For 10 sheets that contain tellurium, the energy above the bulk, layer spacing and mean nearest-neighbour distance were calculated with PBE+D3(BJ) using GPAW, and the results are collected in the table below.

| crystal | form | energy above the bulk (J/m²) | layer spacing (Å) | mean nearest-neighbour distance (Å) |
|---|---|---|---|---|
| Ga4Te2SeS | 3 layers | 0.31 | 8.131 | 2.481 |
| Pt2TeSeS2 | 2 layers | 0.78 | 9.636 | 2.496 |
| TiTeS | 3 layers | 0.58 | 6.124 | 2.522 |
| Ga5InTe5Se | 2 layers | 0.34 | 7.392 | 2.580 |
| AlGaTe2 | 2 layers | 0.29 | 8.370 | 2.583 |
| Hf2TeSe2S | 2 layers | 0.43 | 6.302 | 2.638 |
| W2Te3Se | 2 layers | 0.52 | 6.929 | 2.672 |
| As2Te3 | 2 layers | 0.60 | 7.040 | 2.738 |
| Bi2TeSeS | 3 layers | 0.46 | 9.631 | 2.942 |
| InSbTe3 | 2 layers | 0.48 | 9.803 | 2.972 |

The largest layer spacing in the table belongs to InSbTe3 (9.803 Å). The smallest layer spacing belongs to TiTeS (6.124 Å). No clear relationship between the mean nearest-neighbour distance and the layer spacing emerges from this table.